Calculations with the unnamed code at the PBEsol level furnish the formation energy and volume per atom of the 8 crystals of space group P3m1 collected in the following table. Unlike the other columns, the mean atomic mass is fixed by the formula alone and was not calculated.

```
crystal      formation energy (eV/atom)  mean atomic mass (u)  volume per atom (Å³)
Ta2GeSn                          0.4575                   138                 21.96
Si2SnCS8                         0.2088                    37                 41.50
Ga4PN3                          -0.3483                    44                 13.28
Zn5HgTe3Se3                     -0.4354                    96                 26.08
Zr3CrMo2N6                      -0.9761                    50                 10.70
MgCd3O4                         -1.3926                    53                 15.08
MgZn7O8                         -1.6168                    38                 11.79
Zr3Hf2NbN6                      -1.7651                    67                 11.42
```

The extremes of volume per atom are found in Si2SnCS8 (41.50 Å³) and Zr3CrMo2N6 (10.70 Å³). Taken as a whole, the table shows the formation energy increasing with the volume per atom, albeit not in every case.

Compare MgZn7O8 with Zr3CrMo2N6. With 11.79 Å³ against 10.70 Å³, MgZn7O8 has a larger volume per atom, yet its formation energy of -1.6168 eV/atom is lower than the -0.9761 eV/atom of Zr3CrMo2N6. Those crystals that contain nitrogen, 3 in number, average 11.80 Å³ in volume per atom, whereas the rest average 23.28 Å³.